Computed substitution energy and distance to the site's neighbours for antimony-doped crystals that contain germanium

The table lists the substitution energy and distance to the site's neighbours of 10 antimony-doped crystals that contain germanium, calculated with PET-OMat-S in UPET 0.3.1.

| crystal | crystal structure | defect | substitution energy (eV) | mean distance to neighbours (Å) |
|---|---|---|---|---|
| Si3Ge3N8 | P-6 | Sb-doped, cell of 28 atoms | 5.71 | 1.981 |
| Mg4SiGeO8 | P3m1 | Sb-doped, cell of 28 atoms | 5.25 | 2.362 |
| Si2Ge3SnN8 | Pm | Sb-doped, cell of 28 atoms | 4.41 | 2.000 |
| WMoSi3Ge | P4mm | Sb-doped, cell of 24 atoms | 1.46 | 2.760 |
| Si2Ge | P3m1 | Sb-doped, cell of 36 atoms | 0.90 | 2.593 |
| Si3Ge2 | Imm2 | Sb-doped, cell of 30 atoms | 0.80 | 2.615 |
| Pt2Ge | P-62m | Sb-doped, cell of 27 atoms | 0.71 | 2.720 |
| SiGe | P-3m1 | Sb-doped, cell of 36 atoms | 0.63 | 2.634 |
| SiGe2Sn | P3m1 | Sb-doped, cell of 36 atoms | 0.40 | 2.746 |
| Si2Ge5Sn | P3m1 | Sb-doped, cell of 32 atoms | 0.25 | 2.637 |

Sb-doped WMoSi3Ge has the largest distance to the site's neighbours in the table, at 2.760 Å, and Sb-doped Si3Ge3N8 the smallest, at 1.981 Å. Ordered by substitution energy, the crystals fall roughly into the reverse order of distance to the site's neighbours. One departure from this trend concerns Sb-doped WMoSi3Ge and Sb-doped SiGe. Although the substitution energy of Sb-doped WMoSi3Ge is higher (1.46 eV versus 0.63 eV), its distance to the site's neighbours is larger (2.760 Å versus 2.634 Å).